Mean nearest-neighbour distance, density and formation energy, computed for crystals of space group P4/mmm

Calculations with PBE in GPAW 26.7.0 gave the mean nearest-neighbour distance, density and formation energy of 11 crystals of space group P4/mmm shown in the table. Unlike the other columns, mean atomic mass does not come from the calculations but from the formula.

| crystal | mean atomic mass (u) | mean nearest-neighbour distance (Å) | density (g/cm³) | formation energy (eV/atom) |
|---|---|---|---|---|
| Al5Co | 32.3 | 2.643 | 3.606 | -0.189 |
| Ti2AlAgO6 | 32.7 | 2.044 | 4.798 | -1.928 |
| InAgSe | 100.6 | 2.795 | 5.776 | 0.053 |
| CsCd4As3 | 100.9 | 2.905 | 5.810 | -0.260 |
| CaTi2PbO6 | 43.9 | 2.124 | 6.008 | -2.653 |
| WSeO2 | 73.7 | 2.059 | 6.685 | -1.370 |
| ZrNbC2 | 52.0 | 2.287 | 7.182 | -0.783 |
| TiMoN2 | 43.0 | 2.141 | 7.226 | -0.888 |
| Zn2GaNi3 | 62.8 | 2.510 | 8.537 | -0.292 |
| NbSnPb2O6 | 72.2 | 2.202 | 8.558 | -1.649 |
| TaNbCo6 | 78.4 | 2.570 | 10.826 | -0.206 |

The data show a general tendency for mean nearest-neighbour distance to increase as formation energy increases. One exception: formation energy is -0.189 eV/atom for Al5Co and -0.260 eV/atom for CsCd4As3, while mean nearest-neighbour distance is 2.643 Å for Al5Co and 2.905 Å for CsCd4As3, so the mean nearest-neighbour distance of Al5Co is smaller despite its higher formation energy. Crystals that contain oxygen (4 entries) have a mean formation energy of -1.900 eV/atom, the others one of -0.366 eV/atom.

Volumes from PBE tend to be slightly above measured values, so the densities are slightly low.